### Density and mean nearest-neighbour distance of crystals that contain titanium

The table lists the density and mean nearest-neighbour distance of 11 crystals that contain titanium, calculated with PBEsol in the unnamed code. The mean atomic mass follows from the formula alone and was not calculated.

| crystal | structure | density (g/cm³) | mean atomic mass (u) | mean nearest-neighbour distance (Å) |
|---|---|---|---|---|
| Ti4TeO7 | Pmm2 | 4.369 | 35.92 | 1.95 |
| Ca2Ti2MnO8 | C2/m | 3.883 | 27.60 | 1.95 |
| ZrTi2NbB8 | Cmmm | 5.632 | 30.53 | 1.97 |
| Ti4CN3 | Cmmm | 5.402 | 30.69 | 2.11 |
| TiCuS2 | P-3m1 | 4.988 | 43.88 | 2.44 |
| TiAlSi | Amm2 | 3.860 | 34.31 | 2.59 |
| HfTiGe2 | P2_1/m | 9.198 | 92.90 | 2.61 |
| ZrTiSi2Ge2 | F222 | 5.950 | 56.75 | 2.63 |
| Li4TiNb3 | Im-3m | 4.962 | 44.29 | 2.68 |
| TiGeSb | P4/nmm | 7.315 | 80.75 | 2.72 |
| Ti2In5 | P4/mbm | 7.601 | 95.69 | 2.95 |

Across the table, mean atomic mass and density tend to increase together: crystals with a higher mean atomic mass mostly have a higher density. The tendency does not hold for Ti4TeO7 relative to ZrTi2NbB8: with 35.92 u against 30.53 u, Ti4TeO7 has the higher mean atomic mass, but its density of 4.369 g/cm³ is lower than that of ZrTi2NbB8, 5.632 g/cm³. Ti4TeO7 has heavier atoms than ZrTi2NbB8 and is nonetheless less dense. The explanation is its larger volume per atom, 13.652 Å³ against 9.001 Å³, since density is the mean atomic mass over the volume per atom. The 3 crystals that contain germanium have a mean density of 7.488 g/cm³, the others one of 5.087 g/cm³.